Summary of maximum shift of a host atom, defect formation energy and density of states near the Fermi level across boron interstitials

The table below gives the maximum shift of a host atom, defect formation energy and density of states near the Fermi level of 7 boron interstitials, all calculated with PBEsol in GPAW.

```
crystal    crystal structure                                                                    defect  max. shift of a host atom (Å)  defect formation energy (eV)  DOS within 0.4 eV of the Fermi level (states/eV per atom)
Ti                       fcc                                          B interstitial, cell of 28 atoms                          0.129                          -0.5                                                        1.5
Al4Ga                   C2/m                                          B interstitial, cell of 36 atoms                          0.147                           1.2                                                        0.4
WSi2                  I4/mmm                                          B interstitial, cell of 28 atoms                          0.248                           3.4                                                        0.2
YNbBe2Si2              P-3m1  B interstitial, +2% biaxial strain in the (0001) plane, cell of 25 atoms                          0.276                           1.3                                                        0.3
RuSi               CsCl type                                          B interstitial, cell of 33 atoms                          0.391                           3.1                                                        0.3
InC                rock salt                                          B interstitial, cell of 33 atoms                          0.662                          -0.2                                                        0.5
MgScB4                  Pmmm                                          B interstitial, cell of 25 atoms                          0.742                           3.4                                                        0.2
```

If you compare two crystals, the one with the higher defect formation energy usually has the lower density of states near the Fermi level. The 3 crystals that contain silicon have a mean defect formation energy of 2.6 eV, compared with 1.0 eV for the rest. These are neutral defects, and the energies are for atoms swapped with the pure elements.